**The calculated substitution energy and density of states near the Fermi level of a set of point defects in crystals that contain sulfur**

For each of 13 point defects in crystals that contain sulfur, the table gives the substitution energy and density of states near the Fermi level, computed with PBE+D3(BJ) using the GPAW 26.7.0 code.

| crystal | crystal structure | defect | substitution energy (eV) | DOS within 0.4 eV of the Fermi level (states/eV per atom) |
|---|---|---|---|---|
| ReSnSeS3 | P3m1 | Ta-doped, cell of 24 atoms | -2.28 | 0.467 |
| PdPtTe2S2 | Pm | Br-doped, cell of 24 atoms | 0.19 | 0.347 |
| NbWMo2S8 | P3m1 | Sc-doped, cell of 36 atoms | 0.02 | 0.321 |
| TaMoSe2S2 | P-6m2 | Re-doped, cell of 24 atoms | 0.78 | 0.235 |
| ReMo3S8 | Pmm2 | As-doped, cell of 24 atoms | 1.44 | 0.285 |
| TiMoSe2S2 | P-6m2 | Sb-doped, cell of 24 atoms | 4.23 | 0.316 |
| TaS3 | P2_1/m | Se-doped, cell of 48 atoms | 0.63 | 0.125 |
| NbSn3Se2S6 | P-3m1 | I-doped, cell of 36 atoms | 0.01 | 0.296 |
| PtSeS | P-3m1 | Br-doped, cell of 24 atoms | 0.61 | 0.282 |
| Pt3Se5S | P3m1 | P-doped, cell of 36 atoms | 0.25 | 0.238 |
| Ta2ZnS4 | P-3m1 | Cd-doped, cell of 28 atoms | 0.70 | 0.264 |
| NbMoS4 | P-6m2 | As-doped, cell of 24 atoms | 2.26 | 0.405 |
| VWS4 | P-6m2 | Fe-doped, cell of 24 atoms | 2.58 | 0.447 |

No crystal in the table has a density of states near the Fermi level above that of Ta-doped ReSnSeS3, which comes to 0.467 states/eV per atom, and none falls below that of Se-doped TaS3, at 0.125 states/eV per atom. The density of states near the Fermi level and the substitution energy show no clear relation to each other here.

All defects considered are neutral. Their energies are given for atoms swapped with the pure elements.